## Crystals that contain copper: net spin moment per atom and density of states near the Fermi level

This table holds net spin moment per atom and density of states near the Fermi level of 14 crystals that contain copper. None of it is measured. I calculated everything with PBEsol in GPAW 26.7.0. The mean atomic mass is not computed. I derived it from the formula.

| crystal | structure | net moment per atom (μB) | mean atomic mass (u) | DOS within 0.2 eV of the Fermi level (states/eV per atom) |
|---|---|---|---|---|
| CdCuSn2O6 | R3 | 0.10 | 51 | 0.34 |
| Mg2CdCuO4 | Pm | 0.12 | 36 | 0.37 |
| CuSnO2 | I4mm | 0.00 | 54 | 0.54 |
| AlCoCu | Imma | 0.30 | 50 | 0.58 |
| MnCuAs | Pmm2 | 0.93 | 64 | 0.65 |
| CoNi3Cu2Sn2 | Pm | 0.06 | 75 | 0.71 |
| CoCu5AgPt | Pmm2 | 0.18 | 85 | 0.79 |
| CoCuAgBi | P3m1 | 0.25 | 110 | 0.79 |
| Co5Ni2Cu | P3m1 | 1.17 | 59 | 0.94 |
| Co2NiCu4Ir | P4/mmm | 0.53 | 78 | 0.97 |
| AlCoCuIr | F-43m | 0.27 | 85 | 1.02 |
| AlCo2Cu | C2/c | 0.52 | 52 | 1.06 |
| Co3Cu | Pmmm | 1.22 | 60 | 1.10 |
| Co3Cu | Cmmm | 1.22 | 60 | 1.10 |

A larger net spin moment per atom tends to go with a higher density of states near the Fermi level, though not in every case. Compare MnCuAs and AlCoCuIr. The net spin moment per atom of MnCuAs is larger (0.93 μB against 0.27 μB), but its density of states near the Fermi level, 0.65 states/eV per atom, is lower than that of AlCoCuIr, 1.02 states/eV per atom. Mean net spin moment per atom: 0.05 μB for the 3 crystals that contain tin, 0.61 μB for the rest.